## Values of minimum direct gap and density across crystals that contain sulfur

For 12 crystals that contain sulfur, the minimum direct gap and density were calculated with r2SCAN+D4 using the unnamed code and are given below.

```
crystal             minimum direct gap (eV)  density (g/cm³)
Mg2SeS (I-42d)                         3.68            2.741
Zn3CdS4 (P3m1)                         2.15            4.381
CuInS2 (P6_3/mmc)                      1.30            4.477
Na2SO4 (Fddd)                          6.03            2.734
CaCu2S2 (P-3m1)                        1.68            4.552
In6Te2Se3S (Cm)                        0.84            5.306
BiSI (Pnma)                            2.20            6.467
ZnBe3TeSe2S (Cm)                       2.15            4.504
Li2MgSiS4 (Pmn2_1)                     3.82            2.031
MgCdS2 (P3m1)                          2.53            3.506
AgGaS2 (I-42d)                         1.61            4.727
H8C13S (P2/c)                          2.66            1.439
```

The highest density belongs to BiSI (6.467 g/cm³), the lowest to H8C13S (1.439 g/cm³). A larger minimum direct gap mostly goes with a lower density. Compared with CuInS2, BiSI has a larger minimum direct gap, 2.20 eV against 1.30 eV, and nevertheless a higher density, 6.467 g/cm³ against 4.477 g/cm³. The 3 crystals that contain magnesium have a mean density of 2.759 g/cm³, the others one of 4.287 g/cm³.